**Table of work function and density of states near the Fermi level for sheets that contain selenium**

Included here are 6 sheets that contain selenium, each with its work function and density of states near the Fermi level. The calculations were carried out in Quantum ESPRESSO at the PBE level. Before these calculations, all geometries had been optimised using PBE+D3(BJ).

```
crystal                              form  work function (eV)  DOS within 0.2 eV of the Fermi level (states/eV per atom)
TaSe2             turned 180°, Se over Ta                 5.4                                                      0.802
NbSe2                            2 layers                 5.0                                                      0.568
GeSe2    turned 180°, Se over a deeper Se                 5.5                                                      0.260
HfSnSe4                          3 layers                 5.8                                                      0.228
PtSe2                            5 layers                 4.8                                                      0.200
NbSbSe4                          3 layers                 5.3                                                      0.192
```

Sorting by work function does not bring the values of density of states near the Fermi level into any recognisable order. At 5.8 eV, the work function of HfSnSe4 is the largest in the table, whereas that of PtSe2, at 4.8 eV, is the smallest.